# Band gaps across crystals with the rock-salt structure

Take 8 crystals with the rock-salt structure. Their band gaps were worked out with PW91 in PySCF, and that is what the table shows. The crystal structures were relaxed beforehand with PBE, and these calculations start from those structures. The mean atomic mass isn't a result of the calculations. It follows directly from the formula.

```
crystal  mean atomic mass (u)  band gap (eV)
MgO                      20.2          4.383
MgS                      28.2          2.647
MgSe                     51.6          1.685
MgTe                     76.0          0.275
NdO                      80.1          0.000
YbS                     102.6          0.000
YbSe                    126.0          0.000
YbTe                    150.3          0.000
```

In MgO 4.383 eV, MgS 2.647 eV, MgSe 1.685 eV, MgTe 0.275 eV, one element steps down its group while the rest stay put, and each step lowers the band gap. On the whole, the higher the mean atomic mass, the smaller the band gap, as a rule rather than without fail. The 4 crystals that contain magnesium have a mean band gap of 2.248 eV, while the others average 0.000 eV.